## Volume per atom and density of crystals of space group P4/mmm

Using AM05 in SIESTA 5.4.2, we calculated the volume per atom and density of 9 crystals of space group P4/mmm, and the results are listed below. The column for mean atomic mass is taken from the formula of each crystal, not from the calculations.

| crystal | volume per atom (Å³) | mean atomic mass (u) | density (g/cm³) |
|---|---|---|---|
| Na4SeS | 25.069 | 33.8 | 2.241 |
| CsLiBr2 | 39.096 | 74.9 | 3.182 |
| K2FeCuBr6 | 27.625 | 67.7 | 4.069 |
| Cs2CuSbF6 | 19.899 | 56.5 | 4.716 |
| Sr2TiNbO6 | 12.492 | 41.2 | 5.477 |
| AlIn | 21.010 | 70.9 | 5.604 |
| LaScN2 | 15.154 | 53.0 | 5.804 |
| NbAl2Ni4Mo | 12.749 | 59.7 | 7.776 |
| LiCdAg6 | 16.791 | 95.8 | 9.476 |

- In most cases, the crystals with a larger volume per atom show a lower density.
- Exceptions exist. For LiCdAg6, the volume per atom is 16.791 Å³ and the density 9.476 g/cm³, for Sr2TiNbO6 they are 12.492 Å³ and 5.477 g/cm³, so the volume per atom of LiCdAg6 is larger while its density is higher.
- The higher density of LiCdAg6 compared with Sr2TiNbO6 is explained by atomic mass. Its atoms average 95.8 u, against 41.2 u for Sr2TiNbO6, which more than offsets its larger volume per atom. Density is simply mean atomic mass over volume per atom.